# Effective hole mass, electronic permittivity and static permittivity in a set of crystals of two elements

This brief collects calculated values of effective hole mass, electronic permittivity and static permittivity for 9 crystals of two elements. All calculations were done with PBE in ABINIT 10.8.3.

| crystal | hole mass (mₑ) | electronic relative permittivity | static relative permittivity |
|---|---|---|---|
| AlP (zinc blende) | 0.348 | 8.111 | 10.32 |
| SnC7 (P-43m) | 0.369 | 7.454 | 8.52 |
| SiC (zinc blende) | 0.486 | 6.958 | 10.29 |
| CaS (rock salt) | 0.506 | 5.021 | 12.28 |
| MgO (rock salt) | 0.858 | 3.249 | 10.99 |
| SiO2 (rutile) | 1.290 | 3.431 | 11.40 |
| CaF2 (fluorite) | 2.026 | 2.269 | 8.70 |
| MgF2 (fluorite) | 2.051 | 2.152 | 11.02 |
| SrC2 (C2/c) | 2.824 | 3.527 | 9.32 |

On the whole, the effective hole mass and the electronic permittivity move in opposite directions: a larger effective hole mass mostly goes with a lower electronic permittivity. Compare SrC2 with MgO: the effective hole mass is 2.824 mₑ for SrC2 and 0.858 mₑ for MgO, so SrC2 has the larger effective hole mass. Its electronic permittivity, however, is higher, 3.527 against 3.249. Of all entries, AlP shows the smallest effective hole mass, 0.348 mₑ, while SrC2 shows the largest, 2.824 mₑ.